## The maximum gap near the Fermi level, outward shift of the neighbours, maximum shift of a host atom and defect formation energy of point defects in crystals that contain oxygen from calculation

This table covers 11 point defects in crystals that contain oxygen. For each of them it gives the maximum gap near the Fermi level, outward shift of the neighbours, maximum shift of a host atom and defect formation energy. The values come from PBEsol calculations run in Quantum ESPRESSO.

| crystal | crystal structure | defect | max. gap near the Fermi level (eV) | mean outward shift of neighbours (Å) | max. shift of a host atom (Å) | defect formation energy (eV) |
|---|---|---|---|---|---|---|
| YTaO4 | P2/c | O vacancy (3-fold site), cell of 23 atoms | 2.80 | -0.1 | 0.19 | 6.652 |
| ZrHfO4 | I4_1md | Zr-on-Hf antisite, cell of 24 atoms | 3.67 | 0.0 | 0.01 | 0.417 |
| Ca4SbPO | I4mm | O vacancy, cell of 34 atoms | 0.77 | 0.1 | 0.10 | 6.553 |
| Mg2Pd3O8 | P6_3mc | Mg vacancy (6-fold site), cell of 25 atoms | 0.74 | 0.1 | 1.16 | 7.500 |
| Li2O | antifluorite | O vacancy, cell of 47 atoms | 2.61 | 0.1 | 0.08 | 1.089 |
| MgSiO3 | R3c | Mg vacancy, cell of 39 atoms | 5.21 | 0.1 | 0.12 | 8.253 |
| Ba2HfO4 | I4/mmm | O vacancy (next to 1 Hf), cell of 34 atoms | 3.02 | 0.1 | 0.10 | 6.358 |
| La5YO9 | P3m1 | O vacancy (site 2 of 9), cell of 44 atoms | 2.87 | 0.1 | 0.12 | 6.479 |
| Mg3ZnO4 | Pm-3m | Mg vacancy, cell of 31 atoms | 2.53 | 0.1 | 0.13 | 7.552 |
| SrTiO3 | cubic perovskite | O vacancy, cell of 34 atoms | 2.20 | 0.1 | 0.27 | 5.166 |
| Zr2HfTiO8 | Pm | Zr vacancy (site 1 of 2), cell of 23 atoms | 2.71 | 0.2 | 1.38 | 14.123 |

No crystal in the table exceeds the maximum shift of a host atom of the Zr vacancy in Zr2HfTiO8, which is 1.38 Å. None falls below that of the Zr-on-Hf antisite in ZrHfO4, which is 0.01 Å. The maximum shift of a host atom and the defect formation energy tend to rise together. This holds for most, though not necessarily all, entries. An exception appears with the O vacancy in SrTiO3 and the Mg vacancy in MgSiO3. With 0.27 Å, the O vacancy in SrTiO3 has the larger maximum shift of a host atom, while the Mg vacancy in MgSiO3 has 0.12 Å. The defect formation energy of the O vacancy in SrTiO3, 5.166 eV, is lower than the 8.253 eV of the Mg vacancy in MgSiO3. The defects are neutral. Their energies refer to atoms exchanged with the pure elements.